Results for crystals of space group Fm-3m that contain palladium: density and volume per atom

The following table holds results for 11 crystals of space group Fm-3m that contain palladium, namely their density and volume per atom. These were computed with EAM in LAMMPS. The mean atomic mass in the table is not a result of the calculations. It follows directly from the chemical formula.

\begin{tabular}{lrrr}
\hline
crystal & density (g/cm³) & volume per atom (Å³) & mean atomic mass (u) \\
\hline
PdPt3 & 18.58 & 15.45 & 172.9 \\
Au7Pd & 18.48 & 16.69 & 185.7 \\
Au3Pd & 17.39 & 16.65 & 174.3 \\
AuPd3 & 13.74 & 15.60 & 129.1 \\
Pd7W & 12.66 & 15.23 & 116.1 \\
Cu6AuPd & 11.00 & 12.92 & 85.6 \\
AlPd7 & 10.73 & 14.93 & 96.5 \\
Co3Pd & 9.76 & 12.05 & 70.8 \\
Ni3Pd & 9.47 & 12.38 & 70.6 \\
Cu7Pd & 9.34 & 12.25 & 68.9 \\
Fe3Pd & 9.21 & 12.35 & 68.5 \\
\hline
\end{tabular}

The volume per atom ranges from 12.05 Å³ for Co3Pd to 16.69 Å³ for Au7Pd. In this table, a higher mean atomic mass mostly goes along with a larger volume per atom. Fe3Pd and Co3Pd are one counterexample. The mean atomic mass of Co3Pd (70.8 u) is higher than that of Fe3Pd (68.5 u), but the volume per atom of Co3Pd (12.05 Å³) is smaller than that of Fe3Pd (12.35 Å³). Taken together, the 4 crystals in the table that contain gold have a mean volume per atom of 15.46 Å³. For the other crystals, the mean is 13.52 Å³.